Calculated refractive index and lattice parameter a for crystals of space group Pm-3m that contain tellurium

PBEsol calculations in Quantum ESPRESSO 7.5 supply the refractive index and lattice parameter a for the 6 crystals of space group Pm-3m that contain tellurium of this table.

\begin{tabular}{lrr}
\hline
crystal & long-wavelength refractive index & a (Å) \\
\hline
Sr3PbTe4 & 3.046 & 6.574 \\
Ba3PbTe4 & 3.035 & 6.843 \\
Ba3SrTe4 & 2.514 & 6.875 \\
Sr4Te3Se & 2.465 & 6.516 \\
Sr4Te3S & 2.441 & 6.474 \\
Li8Te3S & 2.214 & 6.253 \\
\hline
\end{tabular}

Crystals with a larger lattice parameter a tend to have a higher refractive index, though not in every case. Ba3SrTe4 runs against this: its lattice parameter a is larger than that of Sr3PbTe4 (6.875 Å against 6.574 Å), yet its refractive index is lower (2.514 against 3.046). The highest refractive index is found for Sr3PbTe4 and the lowest for Li8Te3S, with 3.046 and 2.214.